### Results for shear modulus, minimum optical phonon frequency and volume per atom of crystals of space group Pmma

This table contains 8 crystals of space group Pmma. Their shear modulus, minimum optical phonon frequency and volume per atom were computed in the unnamed code with PBE. The mean atomic mass is included for reference and follows from the formula rather than from the calculations.

```
crystal   shear modulus (GPa)  min. optical phonon at Γ (cm⁻¹)  volume per atom (Å³)  mean atomic mass (u)
NbVO4                   26.67                            21.31                17.916                 34.64
ZnCdGeO4                54.76                            37.25                12.168                 44.92
ZnCdSnO4                47.95                            46.63                13.344                 51.50
InCu3O2                  9.35                            20.84                16.179                 56.24
SiSn                    33.53                            55.22                27.712                 73.40
InAg3O2                  3.76                           -33.67                19.996                 78.40
Pt2SiGe                 65.15                            52.15                15.641                122.72
InAu3O2                  4.76                            14.80                20.138                122.95
```

For SiSn a minimum optical phonon frequency of 55.22 cm⁻¹ was obtained, the highest in the set, and for InAg3O2 one of -33.67 cm⁻¹, the lowest. Crystals with a higher shear modulus tend to have a higher minimum optical phonon frequency as well. Against the trend, a higher shear modulus is found for ZnCdGeO4 than for SiSn (54.76 GPa and 33.53 GPa), whereas the minimum optical phonon frequency of ZnCdGeO4 is lower: 37.25 cm⁻¹, compared with 55.22 cm⁻¹. The minimum optical phonon frequency does not change in one direction along the series InCu3O2 20.84 cm⁻¹, InAg3O2 -33.67 cm⁻¹, InAu3O2 14.80 cm⁻¹, in which a single element is replaced by the next one down its group. A negative entry in the phonon frequency table is to be read as an imaginary frequency, and its presence shows that the structure is unstable in this form.